### Crystals of space group P4/mmm: density and volume per atom

Calculated with PW91 in SIESTA 5.4.2, the density and volume per atom of 8 crystals of space group P4/mmm are summarized in the following table.

| crystal | density (g/cm³) | volume per atom (Å³) |
|---|---|---|
| MgZrAl2O6 | 4.507 | 9.781 |
| CaZrAl2O6 | 4.662 | 10.019 |
| SrZrAl2O6 | 5.298 | 10.306 |
| BaZrAl2O6 | 5.832 | 10.777 |
| SrAl2PbO6 | 6.584 | 11.218 |
| Ba2HfTiO6 | 7.107 | 13.948 |
| MgHf2IN3 | 8.528 | 15.305 |
| SnSb | 6.615 | 30.181 |

SnSb shows the largest volume per atom in the set, 30.181 Å³, and MgZrAl2O6 the smallest, 9.781 Å³. There is a clear tendency for the density to be higher in crystals whose volume per atom is larger. Exceptions do occur. SnSb has a larger volume per atom than Ba2HfTiO6 (30.181 Å³ against 13.948 Å³), yet its density is lower (6.615 g/cm³ against 7.107 g/cm³). Mean atomic mass in u divided by volume per atom in Å³, times 1.6605, gives the density in g/cm³. For MgZrAl2O6 9.781 Å³, CaZrAl2O6 10.019 Å³, SrZrAl2O6 10.306 Å³, BaZrAl2O6 10.777 Å³, each step down the group raises the volume per atom. Separating the 5 crystals that contain aluminium from the rest gives mean volumes per atom of 10.420 Å³ and 19.811 Å³, respectively.